The following 8 crystals of space group I4_1/a were calculated with PET-OMat-S in UPET. The table gives their lattice parameter a, elastic constant C33 and elastic constant C11.

```
crystal   a (Å)  C33 (GPa)  C11 (GPa)
ZrV2H4   5.4551        243        241
WAsO4    5.1136        376        297
MnZnF4   5.1870         91        131
CaWO4    5.3250        114        127
ZnCdF4   5.3251         99        123
KCoO4    5.4603         33         29
In4Ni    6.1250         88         93
CdNi2O4  6.1822        149        192
```

As a rule, the elastic constant C33 rises as the elastic constant C11 rises, although individual crystals deviate. One exception is MnZnF4 compared with CaWO4. Its elastic constant C11 of 131 GPa exceeds the 127 GPa of CaWO4, while its elastic constant C33 of 91 GPa is lower than the 114 GPa of CaWO4. The elastic constant C33 ranges from 33 GPa for KCoO4 to 376 GPa for WAsO4.